**Work function and mean nearest-neighbour distance in films that contain ruthenium**

The following table contains calculated work function and mean nearest-neighbour distance for 8 films that contain ruthenium. The calculations used LDA as implemented in GPAW.

```
crystal        crystal structure                    film  work function (eV)  mean nearest-neighbour distance (Å)
Ga2CoRu(110)              P4/mmm                   8.2 Å               5.101                                 2.45
AlRu(110)              CsCl type                   8.4 Å               4.931                                 2.55
RuGe(001)                  P2_13                   9.6 Å               4.873                                 2.43
NbAlRu2(110)              P4/mmm                   8.7 Å               4.821                                 2.56
TiRu(110)              CsCl type                  12.8 Å               4.708                                 2.57
Ga3Ru(100)              P4_2/mnm                  12.8 Å               4.504                                 2.42
ScRuGe(10-10)              P-62m                   5.9 Å               4.099                                 2.52
Al3Ru2(001)                    –  7 Å, Al at the surface               3.626                                 2.52
```

Of the crystals listed, TiRu(110) has the largest mean nearest-neighbour distance (2.57 Å) and Ga3Ru(100) the smallest (2.42 Å). In this table the mean nearest-neighbour distance and the work function show no clear relation.